Table of mean nearest-neighbour distance, effective electron mass and density for crystals that contain tellurium

The mean nearest-neighbour distance, effective electron mass and density below were calculated for 20 crystals that contain tellurium with r2SCAN, using GPAW.

```
crystal          structure  mean nearest-neighbour distance (Å)  electron mass (mₑ)  density (g/cm³)
BaTiTe3               P3m1                               2.9650               0.756              5.5
MgTe           zinc blende                               2.8002               0.195              3.7
Na2Te         antifluorite                               3.1528               0.240              3.0
Cs2Te3              Cmc2_1                               3.2127               0.428              4.6
SrGeTeS6              P312                               2.4643               0.289              3.6
Mg3Zn3Te5S            P3m1                               2.6156               0.165              4.5
MnCdTe2                 Cm                               2.7540               0.179              5.3
Mg2TeS              P4/mmm                               2.7968               0.278              3.9
ZnPb2Te2Se            P3m1                               2.8577               0.207              7.2
ZnTe              wurtzite                               2.6396               0.117              5.7
Ge2PbTe2Se            P3m1                               2.8549               0.228              6.6
AlTlTe2             I4/mcm                               2.8403               0.381              6.3
Li2HgSiTeSe3            P1                               2.4331               0.185              4.8
Zn4TeSe2S             P3m1                               2.4296               0.144              5.2
TeO2              P4_32_12                               1.8706               1.078              5.9
PbTe             rock salt                               3.2613               0.150              8.0
Rb2Cu2TeSe            P4mm                               2.9159               0.164              5.1
BaPdTe              I4_1md                               2.9919               0.149              6.9
AlAuTe2              I-42d                               2.6672               0.077              6.6
MgZnTeSe              P3m1                               2.5803               0.146              4.4
```

The effective electron mass says little about the density in this set of crystals. The largest effective electron mass belongs to TeO2 at 1.078 mₑ, the smallest effective electron mass to AlAuTe2 at 0.077 mₑ.